Calculated defect formation energy, outward shift of the neighbours and maximum shift of a host atom of aluminium vacancies

Every value in the table below is a calculated one: UPET was used with PET-MAD-S 1.6 to obtain the defect formation energy, outward shift of the neighbours and maximum shift of a host atom of 15 aluminium vacancies.

\begin{tabular}{lrrrrr}
\hline
crystal & crystal structure & defect & defect formation energy (eV) & mean outward shift of neighbours (Å) & max. shift of a host atom (Å) \\
\hline
ScAlN2 & C2/m & Al vacancy, +1\% biaxial strain in the (11-20) plane, cell of 35 atoms & 8.554 & 0.156 & 0.170 \\
TiNb3Al2C2 & P3m1 & Al vacancy (next to 6 Al and 6 Nb), cell of 31 atoms & 3.088 & -0.003 & 0.042 \\
Ti2TaAl8Ru & Amm2 & Al vacancy (next to 6 Al, 2 Ru, 1 Ta and 3 Ti), cell of 35 atoms & 1.906 & -0.020 & 0.198 \\
TaNbAl6 & C2/m & Al vacancy (next to 8 Al, 2 Nb and 2 Ta), cell of 23 atoms & 1.997 & -0.025 & 0.075 \\
TaAl6Cu2Mo2 & Cm & Al vacancy (next to 6 Al, 2 Cu, 3 Mo and 1 Ta), cell of 32 atoms & 2.307 & -0.035 & 0.321 \\
Ti5AlSb2 & I4/mcm & Al vacancy, cell of 31 atoms & 3.108 & -0.036 & 0.050 \\
AlCu & WC type & Al vacancy, cell of 35 atoms & 0.571 & -0.036 & 0.062 \\
Al & P6\_3/mmc & Al vacancy (site 1 of 2), cell of 47 atoms & 0.628 & -0.046 & 0.048 \\
Al5Ga & C2/m & Al vacancy (site 3 of 3), cell of 35 atoms & 0.494 & -0.046 & 0.105 \\
AlGa & C2/m & Al vacancy, cell of 35 atoms & 0.075 & -0.061 & 0.143 \\
La2MgZn3Al4 & P-4m2 & Al vacancy (site 3 of 3), cell of 29 atoms & 0.683 & -0.140 & 0.464 \\
Al3SbAs2 & P3m1 & Al vacancy (next to 3 As and 1 Sb), cell of 53 atoms & 3.589 & -0.151 & 0.336 \\
GaAlSb2 & Pm & Al vacancy (site 1 of 3), cell of 23 atoms & 2.663 & -0.218 & 0.270 \\
Al5Ga3Sb8 & Cm & Al vacancy (site 3 of 4), cell of 31 atoms & 2.642 & -0.227 & 0.295 \\
Al5GaSb3P3 & Cm & Al vacancy (site 4 of 5), cell of 23 atoms & 2.236 & -0.271 & 0.572 \\
\hline
\end{tabular}

Of all the crystals in the table, the Al vacancy in ScAlN2 has the highest defect formation energy, at 8.554 eV, and the Al vacancy in AlGa the lowest defect formation energy, at 0.075 eV. The defect formation energy and the outward shift of the neighbours seem to vary independently in this set of crystals, with no clear pattern linking them.

We treat every defect as neutral, and the defect energies assume that atoms are exchanged with the pure elements.